Below are work function and density of states near the Fermi level for 13 films with (110) faces. Every value comes from LDA calculations done in CP2K 2026.2. Relaxation of the structures was done separately, with PBEsol, ahead of these runs.

\begin{tabular}{lrrrr}
\hline
crystal & crystal structure & film & work function (eV) & DOS within 0.2 eV of the Fermi level (states/eV per atom) \\
\hline
AlGa2BN4(110) & – & 8 Å, B at the surface & 5.429 & 0.11 \\
CoSi2(110) & fluorite & 5.6 Å & 5.077 & 0.50 \\
TiVSi2Ge2(110) & F222 & 6.2 Å & 4.785 & 0.62 \\
MoSiGe(110) & I4mm & 11.5 Å & 4.600 & 0.53 \\
FeCo(110) & CsCl type & 4.0 Å & 4.547 & 0.80 \\
MnAlCdCu(110) & P4mm & 6.0 Å & 4.544 & 0.69 \\
MnNi2Sb(110) & Heusler & 8.4 Å & 4.454 & 0.65 \\
ZrTiSi4(110) & F222 & 6.4 Å & 4.221 & 0.55 \\
MgCr4Al(110) & – & 8 Å, Mg at the surface & 4.219 & 1.16 \\
GaIn(110) & CsCl type & 10.0 Å & 4.087 & 0.46 \\
LaAlGe(110) & – & 8 Å, Al at the surface & 3.744 & 0.49 \\
Zr2CN(110) & P4/mmm & 6.9 Å & 3.378 & 0.27 \\
Ti8Mn4C3O3(110) & – & 7 Å, Mn at the surface & 3.094 & 0.80 \\
\hline
\end{tabular}

Plotted against each other, density of states near the Fermi level and work function scatter without a clear trend in this set. Looking down the density of states near the Fermi level column, the values run from 0.11 states/eV per atom for AlGa2BN4(110) to 1.16 states/eV per atom for MgCr4Al(110).